## Effective electron mass, mean nearest-neighbour distance and density across a set of crystals that contain scandium

The table below lists the effective electron mass, mean nearest-neighbour distance and density of 8 crystals that contain scandium. All values were calculated with vdW-DF in SIESTA.

| crystal | structure | electron mass (mₑ) | mean nearest-neighbour distance (Å) | density (g/cm³) |
|---|---|---|---|---|
| ScBN2 | Pmma | 0.37 | 1.625 | 3.3 |
| ScAl3O6 | R3 | 2.84 | 1.912 | 3.8 |
| ScAlO3 | cubic perovskite | 0.67 | 1.991 | 4.0 |
| NaScO2 | I4_1/amd | 0.88 | 2.150 | 3.5 |
| Sc3AlGaN5 | Cm | 0.43 | 2.165 | 4.6 |
| Sc3AlInN5 | Cm | 0.53 | 2.196 | 4.9 |
| YSc3AlN5 | Cm | 0.30 | 2.198 | 4.4 |
| YScIn2N4 | Fmmm | 0.17 | 2.347 | 6.4 |

On the whole, the density tends to be higher where the mean nearest-neighbour distance is larger. NaScO2 and ScAl3O6 go against this tendency. NaScO2 has the larger mean nearest-neighbour distance of the two (2.150 Å against 1.912 Å), but its density (3.5 g/cm³) is lower than that of ScAl3O6 (3.8 g/cm³). Looking at the mean nearest-neighbour distance, the two ends of the range are YScIn2N4 with 2.347 Å and ScBN2 with 1.625 Å.